Table: density of states near the Fermi level and mean nearest-neighbour distance for elemental crystals

This table lists the density of states near the Fermi level and mean nearest-neighbour distance of 8 elemental crystals. All values were calculated with optB88-vdW in SIESTA 5.4.2.

| crystal | structure | DOS within 0.2 eV of the Fermi level (states/eV per atom) | mean nearest-neighbour distance (Å) |
|---|---|---|---|
| Pb | hcp | 0.58 | 3.535 |
| Sc | hcp | 1.97 | 3.185 |
| Mg | fcc | 0.49 | 3.182 |
| Pt | P6_3/mmc | 1.89 | 2.799 |
| Pt | hcp | 1.95 | 2.776 |
| Pt | Cmcm | 1.89 | 2.759 |
| Zn | I-43d | 0.32 | 2.672 |
| Ru | hcp | 0.88 | 2.670 |

In this table, knowing the mean nearest-neighbour distance of a crystal tells you little about its density of states near the Fermi level. The two are not clearly linked.